**Calculated band gaps of crystals that contain sulfur**

The table lists band gaps for 18 crystals that contain sulfur, calculated with HSEsol in VASP 6.6.1. Structures were relaxed beforehand with PBEsol. Unlike the other columns, mean atomic mass is taken from the formula rather than calculated.

```
crystal             mean atomic mass (u)  band gap (eV)
SrHfSb2S2 (P4mm)                    95.6            0.0
YS (rock salt)                      60.5            0.0
BePb2SeS2 (P3m1)                    94.4            0.2
HfSnS4 (Imma)                       70.9            1.1
Cd4TeSe2S (Pm)                      95.9            1.2
PdPt3Se4S4 (P-1)                    94.6            1.4
Ag5PS4 (Cmc2_1)                     69.9            1.7
Zn5TeS4 (I-4m2)                     58.3            2.0
NaCrS2 (P-3m1)                      34.8            2.3
Mg2TeS (P3m1)                       52.1            2.4
Zn3CdSeS3 (P3m1)                    60.5            2.5
KYSO (Pmm2)                         44.0            2.6
Zn2SeS (P-4m2)                      60.4            2.7
Sr4S3O (Pm-3m)                      57.8            3.2
K2S (antifluorite)                  36.8            3.3
AlGaCdS4 (I-4)                      48.2            3.5
Sr4SO3 (Pm-3m)                      53.8            3.9
KLiS (P4/nmm)                       26.0            4.2
```

The 3 crystals that contain potassium have a mean band gap of 3.4 eV. The others average 1.9 eV. By and large, the crystals with the larger band gap are those with the lower mean atomic mass. Compare Sr4S3O with NaCrS2. With 3.2 eV, Sr4S3O has the larger band gap (against 2.3 eV), yet its mean atomic mass of 57.8 u is higher than the 34.8 u of NaCrS2.